Lattice parameter c, bulk modulus and mean nearest-neighbour distance across crystals of space group P-42m

For 9 crystals of space group P-42m I calculated the lattice parameter c, bulk modulus and mean nearest-neighbour distance with PBE, using CP2K 2026.2, and collected the results below.

```
crystal      c (Å)  bulk modulus (GPa)  mean nearest-neighbour distance (Å)
Y2ScAlN4    4.8690                 130                                 2.07
YAl2InN4    4.9178                 144                                 2.02
YGa2InN4    4.9737                 133                                 2.07
AlGaB2P4    5.2179                 109                                 2.13
AlGa2BP4    5.2489                  92                                 2.18
Si2Ge5C     5.3964                  81                                 2.24
TaSiGe4Pb2  5.9357                  51                                 2.55
Li2NbAgS4   5.9607                  14                                 2.39
TiSi2Ge4Sn  6.3589                  59                                 2.48
```

There is a rough inverse trend. A higher bulk modulus usually comes with a smaller mean nearest-neighbour distance. Compare TaSiGe4Pb2 and Li2NbAgS4: TaSiGe4Pb2 has a bulk modulus of 51 GPa and Li2NbAgS4 one of 14 GPa, so TaSiGe4Pb2 has the higher bulk modulus. Its mean nearest-neighbour distance is larger, though: 2.55 Å for TaSiGe4Pb2, 2.39 Å for Li2NbAgS4. Splitting the table: 3 crystals contain yttrium, and their mean bulk modulus is 136 GPa, against 68 GPa for the remaining ones. Of all the crystals here, Li2NbAgS4 has the lowest bulk modulus, 14 GPa, and YAl2InN4 the highest, 144 GPa.

These results don't show whether each crystal can be made. Some have only been described on paper.